**Table of densities of states near the Fermi level for crystals of space group P3m1**

The table below lists the densities of states near the Fermi level of 7 crystals of space group P3m1, calculated with rSCAN in VASP. These calculations start from structures that had already been relaxed with r2SCAN. The mean atomic mass in the table is not a calculated result but follows directly from the chemical formula.

| crystal | DOS within 0.2 eV of the Fermi level (states/eV per atom) | mean atomic mass (u) |
|---|---|---|
| Si7Sn | 0.06 | 39.41 |
| ZrW2MoN4 | 0.35 | 76.36 |
| TiTaMoC3 | 0.39 | 60.13 |
| CoNi2Ir3Si3 | 0.48 | 93.03 |
| Ta2CrMoP4 | 0.51 | 79.22 |
| Ru2Mo2P3C | 0.61 | 62.37 |
| Ni2Ir3RuSi3 | 0.65 | 97.71 |

There is a broad tendency for a higher density of states near the Fermi level to go with a higher mean atomic mass. Compare Ru2Mo2P3C with CoNi2Ir3Si3: the former has the higher density of states near the Fermi level, at 0.61 states/eV per atom against 0.48 states/eV per atom, but its mean atomic mass of 62.37 u is lower than the 93.03 u of CoNi2Ir3Si3.